Let's start with the table. It holds the band gap and effective hole mass of 10 crystals that contain gallium, all computed with PBE in the unnamed plane-wave code.

| crystal | structure | band gap (eV) | hole mass (mₑ) |
|---|---|---|---|
| GaIn5P6 | Cm | 0.5 | 0.1 |
| AlGaO3 | I4/mcm | 0.6 | 1.3 |
| AlGa4In3N8 | Pm | 0.6 | 0.2 |
| YScGaN3 | C2/c | 1.0 | 0.3 |
| Ga2CdTe4 | I-4 | 1.1 | 0.2 |
| YAlGaN3 | P3m1 | 1.1 | 0.6 |
| Sc2Al3GaN6 | C2/m | 1.7 | 0.5 |
| ScAl2GaO6 | P2_1/c | 2.6 | 1.3 |
| ScAl2GaB2N6 | Cm | 2.7 | 1.3 |
| AlGaO3 | R32 | 3.8 | 1.6 |

The effective hole mass spans from 0.1 mₑ for GaIn5P6 up to 1.6 mₑ for AlGaO3 (R32). Roughly speaking, the crystals that have the larger band gap are also the ones with the larger effective hole mass, though there are exceptions.

One pair that breaks the pattern is Ga2CdTe4 and AlGaO3 (I4/mcm). The band gap of Ga2CdTe4 is 1.1 eV and that of AlGaO3 (I4/mcm) is 0.6 eV, yet the effective hole mass of Ga2CdTe4, 0.2 mₑ, is smaller than the 1.3 mₑ of AlGaO3 (I4/mcm). If we split the table, the 3 crystals that contain oxygen average 1.4 mₑ in effective hole mass, and the others average 0.5 mₑ.